The table lists volume per atom and minimum optical phonon frequency for 7 crystals that contain aluminium. All values were calculated with MACE-MPA-0 in MACE 0.3.16.

```
crystal                volume per atom (Å³)  min. optical phonon at Γ (cm⁻¹)
AlBN2 (R3m)                             8.3                           295.94
ZrAl2PbO6 (R32)                        10.9                          -245.60
AlGaHgO4 (R3m)                         11.8                            43.71
Ti2MnAl2FePt2 (P-4m2)                  13.8                            78.08
Al5Cu (P-3m1)                          15.6                            13.39
Ta6AlPt (Pm-3)                         17.1                            72.24
AlGa5As5P (P3m1)                       23.2                            37.86
```

The volume per atom ranges from 8.3 Å³ for AlBN2 to 23.2 Å³ for AlGa5As5P. Volume per atom does not tell us much about minimum optical phonon frequency here. There is no clear pattern. Look for negative values in the phonon table. Each one is an imaginary frequency. Where one appears, the structure is not stable in this form.